**Films with (11-20) faces: density of states near the Fermi level and mean nearest-neighbour distance**

The following table collects calculated values of the density of states near the Fermi level and mean nearest-neighbour distance for 7 films with (11-20) faces. Each value was obtained with r2SCAN, as implemented in VASP 6.6.1.

```
crystal         crystal structure   film  DOS within 0.2 eV of the Fermi level (states/eV per atom)  mean nearest-neighbour distance (Å)
NbAlN2(11-20)                R-3m  7.2 Å                                                        0.3                                2.000
WMoN2(11-20)                P-6m2  5.7 Å                                                        0.3                                2.088
NiCuSb2(11-20)              P-3m1  8.1 Å                                                        0.4                                2.512
Ag3Pd(11-20)                P-6m2  8.4 Å                                                        0.4                                2.756
HfNbC2(11-20)               P-6m2  4.8 Å                                                        0.7                                2.113
InNi3Bi(11-20)              P-6m2  6.4 Å                                                        0.8                                2.524
MgZr(11-20)                  R-3m  6.1 Å                                                        1.2                                2.937
```

A higher density of states near the Fermi level usually goes together with a larger mean nearest-neighbour distance in this table. The tendency does not hold for HfNbC2(11-20) and Ag3Pd(11-20): HfNbC2(11-20) has the higher density of states near the Fermi level, 0.7 states/eV per atom against 0.4 states/eV per atom, but a smaller mean nearest-neighbour distance, 2.113 Å against 2.756 Å.